Films with (101) faces and their mean nearest-neighbour distance and surface energy

The table lists 10 films with (101) faces. For each, it gives the mean nearest-neighbour distance and surface energy. All values were calculated with PET-OMAD-S in UPET.

```
crystal       crystal structure    film  mean nearest-neighbour distance (Å)  surface energy (J/m²)
InTe(101)                I4/mcm  10.8 Å                               2.8963                   0.41
Sn(101)                I4_1/amd  17.0 Å                               2.9381                   0.46
Bi2SeO2(101)             I4/mmm   7.4 Å                               2.3099                   0.49
CaMoO4(101)              I4_1/a  14.2 Å                               1.8703                   0.58
Al2Cu(101)               I4/mcm   3.8 Å                               2.4681                   1.28
GeO2(101)                rutile  12.1 Å                               1.8311                   1.62
AlPt3(101)               I4/mcm   4.5 Å                               2.6457                   1.71
Hf2Ge(101)               I4/mcm  10.2 Å                               2.7364                   2.02
TiCu(101)                P4/nmm  16.6 Å                               2.5469                   2.32
Ta5W4Mo(101)             P4/mmm  12.6 Å                               2.6961                   3.45
```

Among these crystals, Sn(101) has the largest mean nearest-neighbour distance. GeO2(101) has the smallest one. In this set, the mean nearest-neighbour distance does not follow the surface energy in any clear way.